This table gives calculated elastic constant C12, elastic constant C44 and lattice parameter a for 6 crystals of space group P2_13. The calculations used CHGNet 0.3.0 and were run in the chgnet package. The mean atomic mass is not a calculated result. It follows from the formula.

```
crystal,C12 (GPa),mean atomic mass (u),C44 (GPa),a (Å)
FeSi,84.49,42,38.8,4.440
SnSO,82.63,56,36.3,5.792
HfSO,92.66,76,33.5,5.702
OsSi,178.08,109,27.6,4.765
ZrSO,108.00,46,27.1,5.775
RuSi,181.84,65,26.0,4.718
```

RuSi has the highest elastic constant C12 in the table, at 181.84 GPa. SnSO has the lowest elastic constant C12, at 82.63 GPa. On the whole, the elastic constant C44 drops as the elastic constant C12 rises, though not in every case. Compare FeSi and SnSO. The elastic constant C12 is 84.49 GPa for FeSi and 82.63 GPa for SnSO, so FeSi has the higher elastic constant C12. Still, its elastic constant C44 of 38.8 GPa is higher than the 36.3 GPa of SnSO. Averaged over the 3 crystals that contain sulfur, the elastic constant C12 is 94.43 GPa. For the others it is 148.14 GPa.